Calculated volume per atom and lattice parameter b of crystals of space group P2/m that contain boron

For 6 crystals of space group P2/m that contain boron, the volume per atom and lattice parameter b were determined by calculation. The method was PBE and the code was GPAW 26.7.0. The column for mean atomic mass is taken from the formula and is not a result of the calculations.

\begin{tabular}{lrrr}
\hline
crystal & volume per atom (Å³) & mean atomic mass (u) & b (Å) \\
\hline
AlAgB4C4 & 9.7 & 22.6 & 2.767 \\
Li3AuB4C4 & 8.7 & 25.8 & 2.785 \\
Li3AgB4C4 & 8.4 & 18.3 & 2.770 \\
Li3HgB4C4 & 9.6 & 26.1 & 2.758 \\
Li3CuB4C4 & 8.1 & 14.6 & 2.765 \\
CrFeB8 & 7.3 & 19.4 & 2.943 \\
\hline
\end{tabular}

A higher mean atomic mass is, for the most part, accompanied by a larger volume per atom. Li3AuB4C4 and AlAgB4C4 run counter to this tendency. The mean atomic mass of Li3AuB4C4 (25.8 u) exceeds that of AlAgB4C4 (22.6 u), whereas the volume per atom of Li3AuB4C4 (8.7 Å³) is smaller than that of AlAgB4C4 (9.7 Å³). A monotonic increase in the volume per atom is found for Li3CuB4C4 8.1 Å³, Li3AgB4C4 8.4 Å³, Li3AuB4C4 8.7 Å³, whose members differ by one element from the same group. Across the table, the volume per atom spans from 7.3 Å³ in CrFeB8 up to 9.7 Å³ in AlAgB4C4. PBE is known to overestimate volumes slightly, which results in densities marginally below experimental values. The synthesisability of all these crystals cannot be assessed from such calculations, and certain of them are known only as hypothetical structures.